Computed density and volume per atom across crystals of space group P1

For 7 crystals of space group P1, we calculated the density and volume per atom with PBE as implemented in VASP 6.6.1. Unlike the other columns, the mean atomic mass was not calculated but taken from the formula.

```
crystal        density (g/cm³)  mean atomic mass (u)  volume per atom (Å³)
LiTbH4                    4.62                    28                 10.18
PbS                       7.31                   120                 27.19
Al3GaIn3B3N10             4.92                    33                 11.26
Cs                        1.87                   133                118.16
HfTiTaMo                 11.61                   126                 17.99
AgSb7                     6.54                   120                 30.45
Pb3Te2Se                  7.84                   159                 33.73
```

- Of all crystals listed, Cs has the largest volume per atom (118.16 Å³), while LiTbH4 has the smallest volume per atom (10.18 Å³).
- In most cases, the crystals with the higher mean atomic mass also have the larger volume per atom.
- HfTiTaMo and AgSb7 run against this tendency. HfTiTaMo has the higher mean atomic mass of the two (126 u against 120 u), yet its volume per atom is smaller (17.99 Å³ against 30.45 Å³).

Volumes obtained with PBE are usually slightly larger than measured volumes. As a result, the densities are slightly too low.